Volume per atom and Young's modulus for a set of crystals that contain nitrogen: calculated values

The following table contains 8 crystals that contain nitrogen. For each, the volume per atom and Young's modulus were computed with PET-OMAD-S in UPET.

```
crystal             volume per atom (Å³)  Young's modulus (GPa)
InTlN2 (Cm)                        16.44                    114
HfTiSi4N8 (Pm)                     11.82                    190
Hf2SN2 (P6_3/mmc)                  13.89                    199
Zn3Al2Ge3N8 (Cmm2)                 11.29                    212
B6SbP2N3 (P31m)                     9.56                    258
TiTaN2 (P-6)                       10.81                    383
TaMo3N4 (P2/m)                     10.00                    506
TaNbW2C2N2 (Pmm2)                  10.50                    536
```

As a rule, the crystals whose Young's modulus is higher are those whose volume per atom is smaller. The tendency is not without exceptions. Not every pair follows the trend, however. TaNbW2C2N2 has a higher Young's modulus than B6SbP2N3, with 536 GPa compared with 258 GPa, but its volume per atom of 10.50 Å³ is larger than the 9.56 Å³ of B6SbP2N3. For the 3 crystals that contain tantalum, the volume per atom averages 10.44 Å³. The corresponding figure for the other crystals is 12.60 Å³.